Using PBE0@PBE in GPAW, the band gaps were calculated for 15 crystals that contain nitrogen, and these values make up the table below. Before these calculations, the structures of the crystals had been relaxed with a different method, PBEsol. The column for mean atomic mass follows from the formula alone and is therefore not a calculated result.

```
crystal            mean atomic mass (u)  band gap (eV)
CaSbCN (R3m)                      46.96           1.51
MgGeN2 (R3m)                      31.24           2.14
Y3AlN4 (Cmmm)                     43.72           2.15
Ca3PN (Pm-3m)                     33.04           2.53
ZrHfW2N4O4 (Cm)                   63.12           3.02
Al5C3N (P6_3/mmc)                 20.55           3.06
AlGa2N3 (Immm)                    34.74           3.27
YAl2InN4 (I-4)                    39.21           3.67
MgAl4SnN6 (Cm)                    27.92           4.38
AlGa2BN4 (P-42m)                  29.16           4.97
Al2B3N5 (C2)                      15.64           5.25
Mg2SiGeN4 (Pc)                    25.67           5.47
MgHfAl4N6 (Cm)                    32.90           5.76
Si3N4 (P6_3/m)                    20.04           6.48
NaCNO (R3m)                       16.25           6.64
```

The two ends of the range of band gap are NaCNO, with the largest band gap of 6.64 eV, and CaSbCN, with the smallest band gap of 1.51 eV. In most cases, the crystals with a higher mean atomic mass are the ones whose band gap is smaller, so the two properties tend to change in opposite directions. An example that breaks the trend is MgHfAl4N6, whose mean atomic mass of 32.90 u is higher than the 20.55 u of Al5C3N, but whose band gap of 5.76 eV is larger than the 3.06 eV of Al5C3N.